# Crystals of two elements, calculated formation energy, maximum zone-centre phonon frequency without LO shift and density

For 7 crystals of two elements, formation energy, maximum zone-centre phonon frequency without LO shift and density were calculated with r2SCAN using the unnamed plane-wave code and are tabulated below.

```
crystal  structure  formation energy (eV/atom)  max. phonon at Γ, no LO shift (cm⁻¹)  density (g/cm³)
SiGe            Cm                      0.0260                                   486            3.917
Ge3Sb4        P31c                      0.2201                                   215            5.301
TiFe     CsCl type                     −0.2381                                   259            6.793
ZrGa2         Cmcm                     −0.4907                                   251            6.968
VRu      CsCl type                     −0.2834                                    69            9.483
InRh     CsCl type                     −0.5142                                   175           10.991
NbPt2       I4/mmm                     −0.7483                                   171           16.469
```

At 486 cm⁻¹, the maximum zone-centre phonon frequency without LO shift of SiGe is the highest maximum zone-centre phonon frequency without LO shift in the table. At 69 cm⁻¹, that of VRu is the lowest maximum zone-centre phonon frequency without LO shift. Where the density is higher, the maximum zone-centre phonon frequency without LO shift is mostly lower. The trend does not hold for TiFe and Ge3Sb4. TiFe has the higher density, 6.793 g/cm³ against 5.301 g/cm³, but its maximum zone-centre phonon frequency without LO shift is higher, 259 cm⁻¹ against 215 cm⁻¹.